For 10 crystals that contain zirconium, the volume per atom and density were calculated with r2SCAN, using the unnamed code, and are listed in the table. The column for mean atomic mass needs no calculation, since the formula determines it.

| crystal | structure | volume per atom (Å³) | density (g/cm³) | mean atomic mass (u) |
|---|---|---|---|---|
| ZrSnTe | P4/nmm | 24.58 | 7.601 | 112.5 |
| ZrSb3 | Cu3Au type | 25.12 | 7.545 | 114.1 |
| ZrBrN | Pmmn | 22.42 | 4.570 | 61.7 |
| Zr2N | rutile | 16.14 | 6.736 | 65.5 |
| ZrSb2 | fluorite | 28.69 | 6.458 | 111.6 |
| Zr3Si | Cu3Au type | 19.95 | 6.280 | 75.4 |
| Zr3S2 | R32 | 20.23 | 5.545 | 67.6 |
| ZrP3 | I4/mmm | 16.29 | 4.694 | 46.0 |
| ZrB2 | Fmmm | 12.48 | 5.005 | 37.6 |
| Zr3Si2 | P4/mbm | 18.73 | 5.849 | 66.0 |

In most cases, a crystal whose volume per atom is larger also has a higher mean atomic mass. One exception is ZrBrN. Its volume per atom of 22.42 Å³ is larger than the 19.95 Å³ of Zr3Si, but its mean atomic mass, 61.7 u, is lower than that of Zr3Si, 75.4 u. The volume per atom ranges from 12.48 Å³ for ZrB2 to 28.69 Å³ for ZrSb2.